The following table gives the longitudinal speed of sound, shear modulus and transverse speed of sound of 8 crystals of four elements. The values are results of PET-OMat-S calculations carried out in UPET.

| crystal | structure | longitudinal speed of sound (km/s) | shear modulus (GPa) | transverse speed of sound (km/s) |
|---|---|---|---|---|
| Li6MnCoN4 | I222 | 7.33 | 61.9 | 4.370 |
| NiPdPtSi6 | Imm2 | 4.93 | 13.8 | 1.477 |
| HfNb2Mo3N6 | P-62m | 7.75 | 186.1 | 4.428 |
| Ta4Cr3RuN4 | I4mm | 6.15 | 137.3 | 3.310 |
| MnFeNiPt5 | Immm | 4.20 | 90.0 | 2.340 |
| TiCrSiC | R3m | 6.45 | 31.2 | 2.533 |
| W3MoSi7Ge | Pm | 6.69 | 152.4 | 4.081 |
| Mg4Hg2SeS5 | P3m1 | 4.23 | 16.8 | 2.025 |

HfNb2Mo3N6 shows the highest transverse speed of sound in the table (4.428 km/s), NiPdPtSi6 the lowest (1.477 km/s). The longitudinal speed of sound and the transverse speed of sound broadly go together: crystals whose longitudinal speed of sound is higher mostly have a higher transverse speed of sound. A departure from this is found for NiPdPtSi6 and MnFeNiPt5. Although the longitudinal speed of sound of NiPdPtSi6 is higher (4.93 km/s versus 4.20 km/s), its transverse speed of sound is lower (1.477 km/s versus 2.340 km/s). The 3 crystals that contain nitrogen have a mean transverse speed of sound of 4.036 km/s, the remainder one of 2.491 km/s.